Listed here are 13 crystals that contain silicon together with their volume per atom and density, as calculated in the chgnet package at the CHGNet 0.3.0 level. Unlike the other columns, the mean atomic mass is fixed by the formula and was not calculated.

```
crystal            volume per atom (Å³)  mean atomic mass (u)  density (g/cm³)
SiO2 (C222_1)                    16.049                 20.03            2.072
Si3SnO8 (P3)                     18.062                 27.58            2.536
SnSiO4 (P312)                    19.928                 35.13            2.927
SiGeN2O (Cm)                     13.066                 28.95            3.679
SiGe (Cc)                        22.082                 50.36            3.787
Si6SnC7 (R3m)                    11.222                 26.52            3.925
SiGe7 (P-43m)                    23.428                 67.06            4.753
CoNi2Si6 (I4/mmm)                13.033                 38.31            4.882
TiNi4SiO8 (F-43m)                10.182                 31.34            5.111
TiSiGe (F222)                    15.199                 49.53            5.411
SiSn3O8 (Cmmm)                   11.364                 42.68            6.237
Mn2SiGe (P2_1)                   12.323                 52.65            7.094
Ta2NbSi6 (C222)                  14.743                 69.26            7.801
```

Crystals with a higher density generally have a higher mean atomic mass as well, though not without exception. TiNi4SiO8 and SiGe run against this trend. The density of TiNi4SiO8 is higher (5.111 g/cm³ versus 3.787 g/cm³), while its mean atomic mass is lower (31.34 u versus 50.36 u). The lower density of SiGe compared with TiNi4SiO8, despite its heavier atoms, comes from its larger volume per atom, 22.082 Å³ against 10.182 Å³. As density is mean atomic mass over volume per atom, this accounts for the difference. Another exception is SiSn3O8, whose density of 6.237 g/cm³ is higher than the 4.753 g/cm³ of SiGe7, while its mean atomic mass of 42.68 u is nonetheless lower than that of SiGe7, which is 67.06 u. More room per atom, 23.428 Å³ against 11.364 Å³, explains why SiGe7 is less dense than SiSn3O8 although its atoms are heavier. Density being mean atomic mass divided by volume per atom, the volume wins out here. Ta2NbSi6 has the highest density in the table, at 7.801 g/cm³, while SiO2 has the lowest, at 2.072 g/cm³.